# Calculated mean nearest-neighbour distance, electron affinity, minimum direct gap and surface energy of films with (110) faces that contain tellurium

We calculated the mean nearest-neighbour distance, electron affinity, minimum direct gap and surface energy of 10 films with (110) faces that contain tellurium with r2SCAN, using VASP, and collect the results here.

| crystal | crystal structure | film | mean nearest-neighbour distance (Å) | electron affinity (eV) | minimum direct gap (eV) | surface energy (J/m²) |
|---|---|---|---|---|---|---|
| MgTe(110) | zinc blende | 6.9 Å | 2.740 | 3.20 | 2.76 | 0.41 |
| ZnTe(110) | zinc blende | 13.1 Å | 2.609 | 3.26 | 2.16 | 0.32 |
| HgCdTe2(110) | Pmc2_1 | 4.0 Å | 2.772 | 3.79 | 1.59 | 0.17 |
| GaCuTe2(110) | I-42d | 8.5 Å | 2.549 | 3.79 | 1.37 | 0.37 |
| MgTe2(110) | Pa-3 | 9.9 Å | 2.810 | 3.88 | 1.31 | 0.46 |
| InCuTe2(110) | I-42d | 8.9 Å | 2.597 | 3.83 | 1.03 | 0.35 |
| Pb2TeSe(110) | P4mm | 9.5 Å | 2.943 | 3.85 | 0.86 | 0.23 |
| PbTe(110) | rock salt | 11.4 Å | 3.151 | 4.18 | 0.74 | 0.41 |
| SnTe(110) | rock salt | 9.1 Å | 2.972 | 3.90 | 0.73 | 0.21 |
| TiRuTe(110) | half-Heusler | 10.7 Å | 2.545 | 3.70 | 0.39 | 1.39 |

As a rule, the electron affinity is larger where the mean nearest-neighbour distance is larger, with some exceptions. Compare MgTe(110) and GaCuTe2(110). The mean nearest-neighbour distance is larger for MgTe(110) (2.740 Å against 2.549 Å), but the electron affinity of MgTe(110) is smaller (3.20 eV against 3.79 eV), contrary to the trend.